In VASP, with PBE, the maximum atomic spin moment, distance to the site's neighbours, change in volume per atom and density of states near the Fermi level were calculated for 16 point defects in crystals that contain iron, and the table reports the results.

```
crystal      crystal structure                                            defect  max. spin moment of an atom (μB)  mean distance to neighbours (Å)  change in volume (%)  DOS within 0.4 eV of the Fermi level (states/eV per atom)
Na4ZnFe3As4               Pmm2                                            25% Pb                               2.6                            2.774                  6.38                                                      0.615
FePd                      R-3m                                          6.25% Mn                               3.6                            2.738                  0.33                                                      0.979
FeNiPt2                 P4/mmm                                          12.5% Cu                               3.2                            2.707                 -0.23                                                      0.897
Fe3Pt               Cu3Au type                                          16.7% Co                               2.7                            2.630                 -0.99                                                      1.043
FeNiPt                    P3m1  11.1% Co, −1% biaxial strain in the (0001) plane                               2.8                            2.607                 -0.12                                                      0.979
FeCo                 CsCl type                                          6.25% Pd                               2.8                            2.550                  1.53                                                      0.744
Fe                         bcc                                          12.5% Ni                               2.6                            2.471                  2.34                                                      0.935
Mg3FeB8                   Cmmm                        Cu-doped, cell of 24 atoms                               1.6                            2.429                 -0.95                                                      0.337
In2FeS4                 spinel                                          12.5% Co                               3.3                            2.366                 -4.14                                                      0.420
FeCo3S8                    R-3                        Se-doped, cell of 24 atoms                               0.9                            2.332                  1.30                                                      0.432
CrFeN2                    P3m1                                             25% S                               1.6                            2.216                  9.43                                                      0.697
Ba2NbFeO6               P4/mmm                                           8.33% F                               3.5                            2.211                  2.12                                                      0.225
FeCoB                     Fmmm                                           8.33% C                               2.0                            2.138                 -0.09                                                      0.866
Fe3CoB4                     Pm                                             25% P                               0.8                            2.034                  8.75                                                      0.719
FeNiB2                  Pmc2_1                                           6.25% S                               0.5                            2.030                  3.19                                                      0.541
Zr2FeB2                 P4/mbm                                           12.5% C                               0.5                            1.719                 -1.21                                                      0.444
```

Taken over the whole table, a larger distance to the site's neighbours is mostly found together with a larger maximum atomic spin moment. With a maximum atomic spin moment of 3.5 μB, Ba2NbFeO6 with 8.33% F exceeds Na4ZnFe3As4 with 25% Pb (2.6 μB) in this respect, yet the distance to the site's neighbours of Ba2NbFeO6 with 8.33% F, 2.211 Å, is smaller than that of Na4ZnFe3As4 with 25% Pb, 2.774 Å. Averaged over the 5 crystals that contain boron, the maximum atomic spin moment comes to 1.1 μB. For the others the mean is 2.7 μB.